The table collects calculated substitution energy, change in volume per atom and distance to the site's neighbours for 9 niobium-doped crystals that contain nitrogen. The method was PET-OMat-S, and the program UPET 0.3.1.

```
crystal    crystal structure                      defect  substitution energy (eV)  change in volume (%)  mean distance to neighbours (Å)
Zr5TiN6                 Pmmm  Nb-doped, cell of 24 atoms                      1.61                −0.915                             2.27
Hf3C2N                  Immm  Nb-doped, cell of 30 atoms                      1.26                −0.535                             2.30
Zr3HfN4                 Cmmm  Nb-doped, cell of 32 atoms                      1.67                −0.326                             2.31
HfN                rock salt  Nb-doped, cell of 54 atoms                      1.35                −0.130                             2.33
Hf3TiN2                   Cc  Nb-doped, cell of 36 atoms                      0.44                 0.349                             2.21
HfTi3C2N2                 Pm  Nb-doped, cell of 32 atoms                      1.11                 0.912                             2.20
ZrHfTiN3                P3m1  Nb-doped, cell of 24 atoms                      1.43                 0.987                             2.25
TiVCN                    R3m  Nb-doped, cell of 28 atoms                      1.31                 1.315                             2.17
Ti2VCN2                P-3m1  Nb-doped, cell of 24 atoms                      0.20                 2.374                             2.16
```

Crystals with a larger distance to the site's neighbours mostly have a smaller change in volume per atom. The tendency has exceptions. One is Nb-doped HfN, which has a larger distance to the site's neighbours than Nb-doped Zr5TiN6 (2.33 Å against 2.27 Å) but a change in volume per atom of −0.130 %, larger than the −0.915 % of Nb-doped Zr5TiN6. The largest change in volume per atom in the table belongs to Nb-doped Ti2VCN2, at 2.374 %, and the smallest to Nb-doped Zr5TiN6, at −0.915 %. The mean change in volume per atom is 0.837 % for the 6 crystals that contain titanium and −0.330 % for the rest of the table. Each defect is taken to be neutral, and its energy is calculated for atoms exchanged with the pure elements.